**Calculated band gaps of crystals that contain indium**

For 8 crystals that contain indium, we report the band gaps as obtained from calculations with RPBE, run in Quantum ESPRESSO 7.5. The crystal structures used here had already been relaxed with PBEsol before these calculations were run. The mean atomic mass in the table is not a result of the calculations but follows directly from the chemical formula.

```
crystal    structure  mean atomic mass (u)  band gap (eV)
GaInP2           R3m                 61.62            0.8
GaInN2          P3m1                 53.14            0.4
GaInN2           R3m                 53.14            0.3
In2AsP           R3m                 83.88            0.2
GaInSb2          R3m                107.02            0.0
In5SbAs3P         P1                 95.16            0.0
GaInAs2          R3m                 83.60            0.0
GaInBi2          R3m                150.63            0.0
```

Across the table, crystals with a higher mean atomic mass tend to have a smaller band gap, although the trend is not strict. One departure from this trend is GaInP2: its mean atomic mass of 61.62 u is higher than that of GaInN2 (R3m) (53.14 u), yet its band gap, 0.8 eV, is larger than the 0.3 eV of GaInN2 (R3m). In the series GaInN2 (R3m) 0.3 eV, GaInP2 0.8 eV, GaInAs2 0.0 eV, GaInSb2 0.0 eV, GaInBi2 0.0 eV, where only one element changes as it moves down its group, the band gap does not change in one direction throughout.